### Computed distance to the site's neighbours, change in volume per atom and density of states near the Fermi level of point defects in crystals that contain indium

Listed are 11 point defects in crystals that contain indium with their distance to the site's neighbours, change in volume per atom and density of states near the Fermi level, as calculated in Quantum ESPRESSO with PBEsol.

\begin{tabular}{lrrrrr}
\hline
crystal & crystal structure & defect & mean distance to neighbours (Å) & change in volume (\%) & DOS within 0.4 eV of the Fermi level (states/eV per atom) \\
\hline
InBi & P4/nmm & 25\% Sn & 3.21 & -3.436 & 0.446 \\
In & hcp & 6.25\% Cd & 3.27 & -1.201 & 0.428 \\
Nb2InC & P6\_3/mmc & Al-doped, cell of 32 atoms & 3.06 & -0.856 & 0.428 \\
Zr2InC & P6\_3/mmc & 25\% Al & 3.18 & -1.349 & 0.353 \\
In4CuAg & I422 & 25\% Ge & 3.21 & -4.111 & 0.333 \\
In2Au & antifluorite & Hg-doped, cell of 24 atoms & 2.92 & 1.727 & 0.323 \\
In2Cu3Ag3 & Pmm2 & 12.5\% Cd & 2.86 & -0.124 & 0.262 \\
CaIn2Si2 & P4mm & 25\% La & 3.25 & 0.875 & 0.214 \\
TaNbIn2N4 & P-6m2 & 6.25\% C & 2.24 & 0.508 & 0.163 \\
GaIn6BN8 & P-42m & 16.7\% Sn & 2.08 & 0.907 & 0.142 \\
LiInO & P4/mmm & F-doped, cell of 24 atoms & 2.26 & 1.345 & 0.137 \\
\hline
\end{tabular}

The density of states near the Fermi level ranged from 0.137 states/eV per atom for F-doped LiInO to 0.446 states/eV per atom for InBi with 25% Sn. Where the density of states near the Fermi level was higher, the change in volume per atom was mostly smaller. Hg-doped In2Au and TaNbIn2N4 with 6.25% C did not fit the tendency. Hg-doped In2Au had the higher density of states near the Fermi level, 0.323 states/eV per atom against 0.163 states/eV per atom, and still the larger change in volume per atom, 1.727 % against 0.508 %.